### Calculated maximum shift of a host atom and outward shift of the neighbours of hafnium vacancies

The table below lists the maximum shift of a host atom and outward shift of the neighbours of 10 hafnium vacancies. All values were calculated with PET-MAD-S 1.6 in UPET 0.3.1.

<table>
<tr><th>crystal</th><th>crystal structure</th><th>defect</th><th>max. shift of a host atom (Å)</th><th>mean outward shift of neighbours (Å)</th></tr>
<tr><td>HfBe2</td><td>P6/mmm</td><td>Hf vacancy, cell of 35 atoms</td><td>0.09</td><td>-0.04</td></tr>
<tr><td>Hf10CuSn7</td><td>P-31m</td><td>Hf vacancy (14-fold site), cell of 35 atoms</td><td>0.08</td><td>-0.01</td></tr>
<tr><td>Hf2TiAlC4</td><td>Pmmm</td><td>Hf vacancy, cell of 31 atoms</td><td>0.07</td><td>0.04</td></tr>
<tr><td>ZrHf2TiC2N2</td><td>P4/mmm</td><td>Hf vacancy, cell of 31 atoms</td><td>0.14</td><td>0.05</td></tr>
<tr><td>Hf8N5</td><td>P-4m2</td><td>Hf vacancy (site 4 of 4), cell of 25 atoms</td><td>0.08</td><td>0.06</td></tr>
<tr><td>Hf4CN3</td><td>Cmmm</td><td>Hf vacancy (next to 2 C and 4 N), cell of 31 atoms</td><td>0.11</td><td>0.07</td></tr>
<tr><td>Hf4AlN3</td><td>P6_3/mmc</td><td>Hf vacancy (6-fold site), cell of 47 atoms</td><td>0.10</td><td>0.09</td></tr>
<tr><td>Hf2TiN3</td><td>I4/mmm</td><td>Hf vacancy, cell of 29 atoms</td><td>0.14</td><td>0.09</td></tr>
<tr><td>HfN</td><td>NiAs type</td><td>Hf vacancy, cell of 35 atoms</td><td>0.12</td><td>0.11</td></tr>
<tr><td>ZrHf3O8</td><td>Pmm2</td><td>Hf vacancy (site 1 of 2), cell of 23 atoms</td><td>0.27</td><td>0.23</td></tr>
</table>

- The outward shift of the neighbours and the maximum shift of a host atom mostly move in the same direction. A crystal with a larger outward shift of the neighbours usually also has a larger maximum shift of a host atom.
- Compare the Hf vacancy in Hf4AlN3 and the Hf vacancy in ZrHf2TiC2N2: the outward shift of the neighbours is larger for the Hf vacancy in Hf4AlN3 (0.09 Å as opposed to 0.05 Å), yet the maximum shift of a host atom of the Hf vacancy in Hf4AlN3 is smaller, at 0.10 Å against 0.14 Å.
- Another exception is the Hf vacancy in Hf2TiAlC4 compared with the Hf vacancy in HfBe2. The outward shift of the neighbours of the Hf vacancy in Hf2TiAlC4 is larger, at 0.04 Å versus -0.04 Å, but its maximum shift of a host atom (0.07 Å) is smaller than that of the Hf vacancy in HfBe2 (0.09 Å).
- The largest outward shift of the neighbours in the table belongs to the Hf vacancy in ZrHf3O8 (0.23 Å), and the smallest belongs to the Hf vacancy in HfBe2 (-0.04 Å).